## Calculated band gap and effective electron mass for crystals of two elements

For 6 crystals of two elements, we calculated the band gap and effective electron mass with r2SCAN, using VASP. The results are collected in the following table. Before these calculations, all structures were relaxed with HSE06+D3. The column with the mean atomic mass needs no calculation, since the formula alone determines it.

| crystal | band gap (eV) | mean atomic mass (u) | electron mass (mₑ) |
|---|---|---|---|
| SO2 (Aea2) | 3.22 | 21 | 3.0 |
| Al2Se5 (C2/m) | 1.59 | 64 | 0.3 |
| WS2 (R3m) | 1.28 | 83 | 0.6 |
| CO2 (Pbcn) | 7.24 | 15 | 0.7 |
| Bi2Te3 (R-3m) | 0.65 | 160 | 0.1 |
| CO2 (Pnma) | 7.26 | 15 | 0.7 |

The effective electron mass and the mean atomic mass tend to move in opposite directions: where the effective electron mass is larger, the mean atomic mass is usually lower. SO2 and CO2 (Pbcn) go against this tendency. With an effective electron mass of 3.0 mₑ, SO2 is above CO2 (Pbcn) (0.7 mₑ), while the mean atomic mass of SO2, 21 u, is higher than that of CO2 (Pbcn), 15 u. Splitting the table helps here: the 3 crystals that contain oxygen have an average effective electron mass of 1.5 mₑ, the other crystals one of 0.3 mₑ.